Calculations with PET-OMat-S+D3(BJ) in UPET 0.3.1 gave the mean nearest-neighbour distance and energy above the bulk of the 13 sheets that contain indium in this table.

```
crystal                form  mean nearest-neighbour distance (Å)  energy above the bulk (J/m²)
InTe           single layer                                 2.82                          0.31
InBiSe3            2 layers                                 2.77                          0.38
In2TeSe        single layer                                 2.73                          0.30
YInSe2S            3 layers                                 2.71                          0.37
In4Te2SeS          2 layers                                 2.67                          0.31
In4TeSe2S      single layer                                 2.65                          0.30
In4Te3S3       single layer                                 2.61                          0.36
AlGaIn2Te2Se2  single layer                                 2.58                          0.30
InBi2SbS6          2 layers                                 2.57                          0.40
Ga3In3Te2Se4       2 layers                                 2.56                          0.31
GaInSe3            2 layers                                 2.51                          0.42
GaInS2             4 layers                                 2.45                          0.32
AlInS3             2 layers                                 2.40                          0.33
```

AlGaIn2Te2Se2 and InBi2SbS6 have nearly the same mean nearest-neighbour distance (2.58 Å and 2.57 Å), but their energy above the bulk differs clearly: 0.30 J/m² against 0.40 J/m². The mean nearest-neighbour distance gives no clear guide to the energy above the bulk here. Those that contain tellurium, 7 in all, average 0.31 J/m² in energy above the bulk. The remaining crystals average 0.37 J/m².